## Computed gap between filled and empty levels and maximum atomic spin moment of nitrogen vacancies

The table lists the gap between filled and empty levels and maximum atomic spin moment of 13 nitrogen vacancies, calculated with mBJ in VASP. The calculations start from structures previously relaxed with r2SCAN.

```
crystal     crystal structure                                               defect  gap between filled and empty levels (eV)  max. spin moment of an atom (μB)
Si2N2O                 Cmc2_1                          N vacancy, cell of 29 atoms                                     2.416                             0.208
SiGeN2O                    Cc  N vacancy (next to 2 Ge and 1 Si), cell of 29 atoms                                     1.722                             0.353
BN                   wurtzite                          N vacancy, cell of 47 atoms                                     1.456                             0.433
BeSiN2                 Pna2_1            N vacancy (site 2 of 2), cell of 31 atoms                                     1.334                             0.196
SiGe5N8                    Pm            N vacancy (site 1 of 8), cell of 27 atoms                                     1.014                             0.201
Hf3Si3N8                   C2            N vacancy (site 3 of 4), cell of 27 atoms                                     0.928                             0.343
Al5InN6                    Cm            N vacancy (site 3 of 6), cell of 35 atoms                                     0.822                             0.093
Si5SnN8                  R-3m           N vacancy (next to 4 Si), cell of 27 atoms                                     0.745                             0.251
Y3AlN4                  P-43m                          N vacancy, cell of 31 atoms                                     0.732                             0.053
Si3N4                  P6_3/m            N vacancy (site 1 of 2), cell of 27 atoms                                     0.000                             0.111
Zr3Si3N8                   R3           N vacancy (next to 3 Si), cell of 27 atoms                                     0.000                             0.086
Al2Ga2InN5                R3m  N vacancy (next to 3 Ga and 1 In), cell of 29 atoms                                     0.000                             0.102
Al2PN                     R3m                          N vacancy, cell of 27 atoms                                     0.000                             0.050
```

- Crystals with a larger gap between filled and empty levels tend to have a larger maximum atomic spin moment as well.
- The trend does not hold for the N vacancy in BeSiN2 and the N vacancy in Si5SnN8. Although the gap between filled and empty levels of the N vacancy in BeSiN2 is larger (1.334 eV compared with 0.745 eV), its maximum atomic spin moment is smaller, at 0.196 μB against 0.251 μB.
- A second exception is found for the N vacancy in Y3AlN4 and the N vacancy in Si3N4. The N vacancy in Y3AlN4 has the larger gap between filled and empty levels of the two (0.732 eV against 0.000 eV), yet its maximum atomic spin moment is smaller than that of the N vacancy in Si3N4 (0.053 μB against 0.111 μB).
- Of the crystals in the table, the N vacancy in BN has the largest maximum atomic spin moment (0.433 μB) and the N vacancy in Al2PN the smallest maximum atomic spin moment (0.050 μB).